### Data on volume per atom and shear modulus for crystals of two elements

We report the calculated volume per atom and shear modulus of 12 crystals of two elements. All values come from vdW-DF-cx runs in SIESTA.

| crystal | structure | volume per atom (Å³) | shear modulus (GPa) |
|---|---|---|---|
| CdTe | zinc blende | 34.2 | 12.01 |
| MgI2 | CdI2 type | 34.1 | 11.75 |
| SnSe2 | CdI2 type | 25.8 | 17.92 |
| LuMg | CsCl type | 25.0 | 23.89 |
| GeSe2 | CdI2 type | 22.6 | 20.05 |
| NbS2 | CdI2 type | 18.5 | 40.73 |
| Zn6Mo | Fm-3m | 15.4 | 51.47 |
| CoMo2 | Fmmm | 13.6 | 79.88 |
| VRu | CsCl type | 13.3 | 77.56 |
| CoSi2 | fluorite | 12.8 | 70.46 |
| ZnO | zinc blende | 12.1 | 42.74 |
| AlN | wurtzite | 10.6 | 119.89 |

Among these crystals, the volume per atom of CdTe is largest, at 34.2 Å³. That of AlN is smallest, at 10.6 Å³. A higher shear modulus mostly goes with a smaller volume per atom. The trend does not hold for CoMo2 and ZnO. Although the shear modulus of CoMo2 is higher (79.88 GPa versus 42.74 GPa), its volume per atom, 13.6 Å³, is larger than that of ZnO, 12.1 Å³.